## Calculated mean nearest-neighbour distance, minimum direct gap and ionisation energy of films with (110) faces

The following table covers 7 films with (110) faces. Their mean nearest-neighbour distance, minimum direct gap and ionisation energy are not measured values but results of PBEsol calculations that I carried out with VASP.

```
crystal       crystal structure    film  mean nearest-neighbour distance (Å)  minimum direct gap (eV)  ionisation energy (eV)
AlSb(110)           zinc blende  10.9 Å                               2.6579                     1.13                    4.86
ZnSnAs2(110)              I-42d   4.1 Å                               2.4645                     1.22                    5.13
CdTe(110)           zinc blende   6.9 Å                               2.7713                     1.52                    5.24
RbInS2(110)               I-42d   7.8 Å                               2.6010                     2.08                    4.83
ZrO2(110)              I4_1/amd   4.2 Å                               1.9687                     2.74                    5.30
TaBO4(110)             I4_1/amd   8.8 Å                               1.5729                     3.34                    8.01
CaSO4(110)                F-43m   9.0 Å                               1.5841                     4.21                    6.65
```

Crystals with a higher ionisation energy mostly have a smaller mean nearest-neighbour distance. CdTe(110) does not fit this tendency: its ionisation energy is higher than that of RbInS2(110) (5.24 eV against 4.83 eV), yet its mean nearest-neighbour distance is larger (2.7713 Å against 2.6010 Å).

Of the crystals in the table, TaBO4(110) has the highest ionisation energy (8.01 eV) and RbInS2(110) the lowest (4.83 eV). Averaged over the 3 crystals that contain oxygen, the ionisation energy is 6.65 eV. For the rest of the table, the mean is 5.02 eV. With an ionisation energy of 5.24 eV, CdTe(110) is close to ZrO2(110) at 5.30 eV. Their mean nearest-neighbour distances, 2.7713 Å and 1.9687 Å, are clearly different.